We look at 12 point defects in crystals that contain germanium. Their distance to the site's neighbours and change in volume per atom were calculated with PBEsol. The code was VASP.

```json
[
  {"crystal": "Si5Ge7", "crystal structure": "R3", "defect": "14.3% N", "mean distance to neighbours (Å)": 2.05, "change in volume (%)": -9.6},
  {"crystal": "LiGe", "crystal structure": "I4_1/amd", "defect": "16.7% Si", "mean distance to neighbours (Å)": 2.75, "change in volume (%)": -1.6},
  {"crystal": "Si4GeSn3", "crystal structure": "P2", "defect": "8.33% As", "mean distance to neighbours (Å)": 2.56, "change in volume (%)": -1.4},
  {"crystal": "GePbTeS", "crystal structure": "R3m", "defect": "In-doped, cell of 28 atoms", "mean distance to neighbours (Å)": 2.71, "change in volume (%)": -1.3},
  {"crystal": "SiGeSn", "crystal structure": "Cm", "defect": "Mg-doped, cell of 24 atoms", "mean distance to neighbours (Å)": 2.61, "change in volume (%)": -0.6},
  {"crystal": "Ti2Zn3Ge3", "crystal structure": "C2/m", "defect": "11.1% Ga", "mean distance to neighbours (Å)": 2.79, "change in volume (%)": 0.0},
  {"crystal": "Si3Ge2", "crystal structure": "R-3m", "defect": "Ga-doped, cell of 30 atoms", "mean distance to neighbours (Å)": 2.42, "change in volume (%)": 0.4},
  {"crystal": "Ge3PbO8", "crystal structure": "Immm", "defect": "Ga-doped, cell of 24 atoms", "mean distance to neighbours (Å)": 1.98, "change in volume (%)": 1.1},
  {"crystal": "Si4GeC3", "crystal structure": "P-4m2", "defect": "B-doped, cell of 32 atoms", "mean distance to neighbours (Å)": 1.95, "change in volume (%)": 1.4},
  {"crystal": "Si11Ge", "crystal structure": "Cm", "defect": "Mg-doped, cell of 36 atoms", "mean distance to neighbours (Å)": 2.56, "change in volume (%)": 1.4},
  {"crystal": "SiGe", "crystal structure": "Imm2", "defect": "10% S", "mean distance to neighbours (Å)": 2.84, "change in volume (%)": 1.9},
  {"crystal": "Si3GeC4", "crystal structure": "P3m1", "defect": "16.7% In", "mean distance to neighbours (Å)": 2.17, "change in volume (%)": 5.9}
]
```

Is change in volume per atom related to distance to the site's neighbours in this table? Not in any clear way. The change in volume per atom ranges from -9.6 % for Si5Ge7 with 14.3% N to 5.9 % for Si3GeC4 with 16.7% In.